Using VASP 6.6.1 with r2SCAN, we calculated the density and volume per atom of 12 crystals of two elements. Here are the numbers.

```
crystal              density (g/cm³)  volume per atom (Å³)
Ag3P (R-3m)                    5.502                26.756
CuO (Cmce)                     6.424                10.281
AuF (rock salt)               11.631                15.417
AlCu4 (I4/m)                   7.812                11.953
PbBi (C2/m)                   10.152                34.035
VS (I4_1md)                    5.238                13.157
Si7Sn (Pm)                     3.018                21.686
AuCl (I4_1/amd)                7.500                25.729
InNi2 (P6_3/mmc)               9.415                13.652
LuNi2 (cubic Laves)           11.253                14.381
Hf3Pt4 (I4/mmm)               17.298                18.044
PdTe2 (Pa-3)                   8.105                24.696
```

We see no clear link between the volume per atom and the density for these crystals. Mean atomic mass over volume per atom gives the density directly. In units of u and Å³, a factor of 1.6605 turns this into g/cm³. Of all the crystals listed, Hf3Pt4 has the highest density at 17.298 g/cm³, while Si7Sn has the lowest at 3.018 g/cm³.